### Point defects in crystals that contain oxygen: maximum atomic spin moment and gap between filled and empty levels

The table below lists the calculated maximum atomic spin moment and gap between filled and empty levels of 6 point defects in crystals that contain oxygen, obtained with r2SCAN+D3(BJ)-ATM in the unnamed code. Structural relaxation was not part of these runs: it had been done before with HSE06.

| crystal | crystal structure | defect | max. spin moment of an atom (μB) | gap between filled and empty levels (eV) |
|---|---|---|---|---|
| ZrO2 | Pca2_1 | V-doped, cell of 48 atoms | 0.8 | 1.186 |
| BaLa2PdO5 | P4/mbm | Cl-doped, cell of 36 atoms | 0.6 | 1.036 |
| Ba2LaNbO6 | C2/m | P-doped, cell of 40 atoms | 0.5 | 0.793 |
| SrZrO3 | Pnma | 4.17% P | 0.5 | 0.950 |
| SnO2 | Pbcn | Cd-doped, cell of 24 atoms | 0.3 | 0.183 |
| Li7TaO6 | R3 | Zn-doped, cell of 28 atoms | 0.1 | 0.864 |

Gap between filled and empty levels and maximum atomic spin moment tend to move together here, a larger gap between filled and empty levels mostly coming with a larger maximum atomic spin moment. Zn-doped Li7TaO6 runs against this trend. Its gap between filled and empty levels is larger than that of P-doped Ba2LaNbO6 (0.864 eV against 0.793 eV), yet its maximum atomic spin moment is smaller (0.1 μB against 0.5 μB).